Computed maximum lasting d-shell moment, maximum instantaneous d-shell moment and Sommerfeld coefficient in crystals of space group I4/mmm

Here we consider 13 crystals of space group I4/mmm and report their maximum lasting d-shell moment, maximum instantaneous d-shell moment and Sommerfeld coefficient, which were calculated at the PBEsol+DMFT level with w2dynamics. All calculations start from crystal structures that were first relaxed with r2SCAN. The DMFT results are for the paramagnetic state at 600 K. Note that the mean atomic mass is determined by the composition, not by the calculations.

| crystal | max. lasting moment of a d shell (μB) | mean atomic mass (u) | max. instantaneous moment of a d shell (μB) | Sommerfeld coefficient γ (mJ/(K²·mol of atoms)) |
|---|---|---|---|---|
| SrPd2Ge2 | 0.000 | 89 | 0.708 | 1.3 |
| Pd2W | 0.009 | 132 | 0.827 | 1.4 |
| GaNi4Sn2Sb | 0.086 | 83 | 0.956 | 2.0 |
| Ni4Ir5 | 0.183 | 133 | 1.062 | 5.3 |
| CoGe2 | 0.162 | 68 | 1.402 | 1.6 |
| Ca3V2O7 | 0.393 | 28 | 1.569 | 1.2 |
| TiAl3 | 0.160 | 32 | 1.669 | 1.1 |
| Sc2Ga4FeGe2 | 0.242 | 63 | 1.680 | 1.1 |
| Ta2Mo3 | 0.063 | 130 | 1.739 | 1.4 |
| VW2 | 0.072 | 140 | 1.780 | 1.1 |
| Nb2Cu3 | 0.197 | 75 | 1.785 | 1.9 |
| V2Ga | 0.306 | 57 | 1.905 | 2.8 |
| Cr4Al3 | 0.657 | 41 | 2.153 | 4.6 |

In terms of maximum lasting d-shell moment, the table spans from SrPd2Ge2, at 0.000 μB, up to Cr4Al3, at 0.657 μB. On the whole, the maximum lasting d-shell moment is smaller where the mean atomic mass is higher, although the trend is not strict. Among the departures from this tendency is Ni4Ir5. Its mean atomic mass of 133 u exceeds the 89 u of SrPd2Ge2, whereas its maximum lasting d-shell moment (0.183 μB) is larger than the 0.000 μB found for SrPd2Ge2.